**Computed formation energy, density and mean nearest-neighbour distance for crystals that contain rhodium**

The formation energy, density and mean nearest-neighbour distance given here for 8 crystals that contain rhodium are results of LDA calculations run in SIESTA. The mean atomic mass is given by the composition and needs no calculation.

| crystal | formation energy (eV/atom) | density (g/cm³) | mean nearest-neighbour distance (Å) | mean atomic mass (u) |
|---|---|---|---|---|
| CdRh2O4 (spinel) | -1.2689 | 7.74 | 2.044 | 55 |
| Al3PtRhIr (P4mm) | -1.0181 | 11.77 | 2.581 | 95 |
| MnRhS4 (P2_1/c) | -0.9275 | 5.80 | 2.225 | 48 |
| Al4NiRhRu2 (R-3m) | -0.8328 | 7.82 | 2.501 | 59 |
| In3Rh2 (P-3m1) | -0.3630 | 9.85 | 2.693 | 110 |
| Al4NiRhMo2 (R-3m) | -0.3034 | 7.16 | 2.548 | 58 |
| Au3Rh (Cu3Au type) | 0.1892 | 18.21 | 2.818 | 173 |
| AuRh3 (Cu3Au type) | 0.2209 | 14.92 | 2.710 | 126 |

Most crystals with a higher formation energy also show a larger mean nearest-neighbour distance. An exception appears when Al4NiRhRu2 is compared with Al3PtRhIr. With a formation energy of -0.8328 eV/atom against -1.0181 eV/atom, Al4NiRhRu2 has the higher formation energy, while its mean nearest-neighbour distance (2.501 Å) is smaller than that of Al3PtRhIr (2.581 Å). Among these crystals, the formation energy is highest for AuRh3 (0.2209 eV/atom) and lowest for CdRh2O4 (-1.2689 eV/atom).